Calculated ionisation energy and minimum direct gap of films with (11-20) faces

Each row of the table is one of 8 films with (11-20) faces, with its ionisation energy and minimum direct gap as obtained from PBEsol+D3(BJ) calculations in VASP. The calculations start from structures that were relaxed earlier with PBE.

| crystal | crystal structure | film | ionisation energy (eV) | minimum direct gap (eV) |
|---|---|---|---|---|
| MgZnSe2(11-20) | P3m1 | 8.3 Å | 6.067 | 2.292 |
| Al2InP2N(11-20) | P3m1 | 3.7 Å | 5.776 | 2.156 |
| ZnCdTe2(11-20) | R3m | 4.5 Å | 5.486 | 2.077 |
| CdZnS2(11-20) | R3m | 8.0 Å | 6.073 | 1.890 |
| AlInAs2(11-20) | R3m | 4.2 Å | 5.424 | 1.787 |
| Ga5As2P3(11-20) | R3m | 7.9 Å | 5.213 | 1.540 |
| CdSnP2(11-20) | R3m | 4.2 Å | 5.560 | 1.398 |
| Al2CS(11-20) | R3m | 6.9 Å | 4.881 | 1.106 |

The minimum direct gap ranges from 1.106 eV for Al2CS(11-20) to 2.292 eV for MgZnSe2(11-20). The minimum direct gap mostly follows the ionisation energy, so that a higher ionisation energy tends to come with a larger minimum direct gap. This does not hold for CdZnS2(11-20) and Al2InP2N(11-20). Although CdZnS2(11-20) has the higher ionisation energy of the two (6.073 eV against 5.776 eV), its minimum direct gap is smaller, at 1.890 eV against 2.156 eV. Among the crystals, 3 contain zinc. Their mean minimum direct gap is 2.086 eV, compared with 1.597 eV for the remaining ones.